## Crystals of three elements: c-axis lattice thermal conductivity at 300 K and formation energy

Each of the 6 crystals of three elements in the table was calculated with PET-OMat-S+D3(BJ) using UPET, and the columns give their c-axis lattice thermal conductivity at 300 K and formation energy.

| crystal | structure | c-axis lattice thermal conductivity at 300 K (W/(m K)) | formation energy (eV/atom) |
|---|---|---|---|
| ScAlN2 | P3m1 | 60 | -1.59 |
| YScN2 | P-4m2 | 34 | -1.67 |
| Mg2TeSe | I-42d | 7 | -1.01 |
| Zn2CdSe3 | P3m1 | 4 | -0.60 |
| Cd3TeS2 | P3m1 | 2 | -0.53 |
| MoTeSe | R3m | 4 | -0.46 |

Of the crystals listed, MoTeSe has the highest formation energy, -0.46 eV/atom, and YScN2 the lowest, -1.67 eV/atom. There is a general tendency in the table for the c-axis lattice thermal conductivity at 300 K to be lower when the formation energy is higher.

An exception is found in ScAlN2 and YScN2, where the crystal with the higher formation energy, ScAlN2 (-1.59 eV/atom against -1.67 eV/atom), has the higher c-axis lattice thermal conductivity at 300 K, 60 W/(m K) against 34 W/(m K). If we separate the 3 crystals that contain tellurium from the others, their mean formation energy is -0.67 eV/atom against -1.29 eV/atom.